# Calculated maximum gap near the Fermi level and maximum shift of a host atom of fluorine interstitials

The maximum gap near the Fermi level and maximum shift of a host atom of 8 fluorine interstitials have been calculated with r2SCAN, using VASP 6.6.1. The results are collected in the following table.

| crystal | crystal structure | defect | max. gap near the Fermi level (eV) | max. shift of a host atom (Å) |
|---|---|---|---|---|
| Cu3N | ReO3 type | F interstitial, cell of 33 atoms | 0.262 | 0.031 |
| Si7Ge | I-42m | F interstitial, cell of 33 atoms | 0.653 | 0.569 |
| Al3Ga2As5 | R3m | F interstitial, cell of 31 atoms | 1.394 | 0.419 |
| AlIn2P3 | P3m1 | F interstitial, cell of 25 atoms | 1.683 | 0.339 |
| SiC | P3m1 | F interstitial, cell of 41 atoms | 2.017 | 0.095 |
| AlP | wurtzite | F interstitial, cell of 37 atoms | 2.288 | 0.257 |
| AlGaB4N6 | Pm | F interstitial, cell of 25 atoms | 3.167 | 0.154 |
| B2O3 | P3_121 | F interstitial, cell of 46 atoms | 5.550 | 0.724 |

The largest maximum gap near the Fermi level in the table is found for the F interstitial in B2O3 (5.550 eV), the smallest for the F interstitial in Cu3N (0.262 eV). The maximum shift of a host atom does not follow the maximum gap near the Fermi level in any clear way here.